On the net spin moments per atom of crystals of space group Cmmm

We calculated the net spin moments per atom of 10 crystals of space group Cmmm with revTPSS in VASP. The table reports the results. Before these calculations, the structures were relaxed with PBE. The column of mean atomic masses is taken from the formulas rather than computed.

```
crystal	mean atomic mass (u)	net moment per atom (μB)
Fe2Ni3Pt3	109	1.242
VWSe4	92	0.171
Fe4PdRu	72	1.929
VIr3O8	63	0.054
VWS4	61	0.128
FeNi2	58	1.380
VBiN2F2	54	0.194
VWO4	50	0.361
Nb3VO8	38	0.281
TiVO4	27	0.167
```

Of all crystals in the table, Fe4PdRu has the largest net spin moment per atom, at 1.929 μB. The smallest net spin moment per atom belongs to VIr3O8, at 0.054 μB. Sorting the crystals by net spin moment per atom leaves their mean atomic masses without a recognizable pattern. For the 3 crystals that contain iron, the mean net spin moment per atom is 1.517 μB. It is 0.194 μB for all other crystals. Consider VWO4 0.361 μB, VWS4 0.128 μB, VWSe4 0.171 μB. These crystals differ in a single element from one group, yet their net spin moment per atom changes direction within the series.